The following table collects the maximum gap near the Fermi level and maximum shift of a host atom for 11 point defects in crystals that contain aluminium. Every entry comes from a calculation with r2SCAN in VASP 6.6.1.

| crystal | crystal structure | defect | max. gap near the Fermi level (eV) | max. shift of a host atom (Å) |
|---|---|---|---|---|
| AlGaSbAs | R3m | Al-on-Ga antisite, cell of 28 atoms | 0.8 | 0.021 |
| AlIn4As5 | Imm2 | Li interstitial, cell of 31 atoms | 0.5 | 0.091 |
| Al2InSb3 | Imm2 | Al-on-In antisite, cell of 30 atoms | 1.3 | 0.124 |
| AlGa4As5 | R3m | Ga vacancy (site 4 of 4), cell of 39 atoms | 0.8 | 0.154 |
| Al3SbAs2 | I-4m2 | Al-on-Sb antisite, cell of 54 atoms | 0.7 | 0.170 |
| Al2Ga2InN5 | R3m | In-on-Al antisite (site 2 of 2), cell of 30 atoms | 1.3 | 0.204 |
| Al2GaInO6 | R3 | In-on-Al antisite (site 2 of 2), cell of 40 atoms | 3.8 | 0.232 |
| AlIn5As2P4 | P3m1 | In interstitial, cell of 37 atoms | 0.6 | 0.315 |
| ScAl2GaO6 | R3 | O vacancy (site 2 of 2), cell of 39 atoms | 3.5 | 0.458 |
| Al5GaN6 | P31m | O interstitial, cell of 37 atoms | 4.2 | 0.552 |
| Al4GaSb5 | Imm2 | Sb interstitial, cell of 31 atoms | 0.4 | 1.845 |

If we sort the crystals by maximum gap near the Fermi level, the maximum shift of a host atom values come out in no recognisable order. Among the crystals, 5 contain arsenic. Their maximum gap near the Fermi level averages 0.7 eV, and that of the other crystals averages 2.4 eV.